Crystals of space group I-42d: density and mean nearest-neighbour distance

For 12 crystals of space group I-42d, the density and mean nearest-neighbour distance were calculated with SCAN+rVV10. The calculations were done in VASP 6.6.1. The table shows the results. The mean atomic mass column was not calculated. It comes from the formula of each crystal.

| crystal | density (g/cm³) | mean atomic mass (u) | mean nearest-neighbour distance (Å) |
|---|---|---|---|
| SiO2 | 2.271 | 20 | 1.61 |
| GaCuS2 | 4.473 | 49 | 2.28 |
| CdSiP2 | 4.013 | 51 | 2.32 |
| SiSnP2 | 4.035 | 52 | 2.39 |
| GaAgO2 | 6.496 | 52 | 1.97 |
| AgGaS2 | 4.742 | 60 | 2.34 |
| CdGeP2 | 4.622 | 62 | 2.39 |
| BeSnAs2 | 5.238 | 69 | 2.35 |
| BeSnSb2 | 5.547 | 93 | 2.54 |
| CdSnAs2 | 5.648 | 95 | 2.63 |
| Cd2TeSe | 5.728 | 108 | 2.69 |
| GaAgTe2 | 6.018 | 108 | 2.66 |

The table spans values of the mean nearest-neighbour distance from 1.61 Å to 2.69 Å. The top value is found for Cd2TeSe. The bottom value is found for SiO2. The mean nearest-neighbour distance and the mean atomic mass seem to rise together. There may be exceptions to this. The trend does not hold for CdSiP2 and GaAgO2. CdSiP2 has a mean nearest-neighbour distance of 2.32 Å, while GaAgO2 has 1.97 Å. However, CdSiP2 has a mean atomic mass of 51 u, which is lower than the 52 u of GaAgO2.